## Crystals with the rock-salt structure, calculated volume per atom and density

The volume per atom and density below were calculated for 9 crystals with the rock-salt structure with vdW-DF-cx, using SIESTA 5.4.2. The mean atomic mass is derived from the formula alone.

```
crystal  volume per atom (Å³)  density (g/cm³)  mean atomic mass (u)
PbO                      17.8            10.39                111.60
CaS                      22.7             2.63                 36.07
AlTe                     25.3             5.07                 77.29
PbS                      26.5             7.50                119.63
LiI                      26.9             4.14                 66.92
InSb                     28.2             6.96                118.29
LuBi                     29.1            10.94                191.97
PbSe                     29.4             8.08                143.09
PbTe                     34.4             8.09                167.40
```

Of all entries, PbTe has the largest volume per atom (34.4 Å³) and PbO the smallest (17.8 Å³). The volume per atom is mostly larger where the mean atomic mass is higher. PbO and LiI break the pattern. The mean atomic mass of PbO is higher (111.60 u against 66.92 u), but its volume per atom is smaller (17.8 Å³ against 26.9 Å³). Replacing one element by its heavier group neighbours raises the volume per atom each time: PbO 17.8 Å³, PbS 26.5 Å³, PbSe 29.4 Å³, PbTe 34.4 Å³.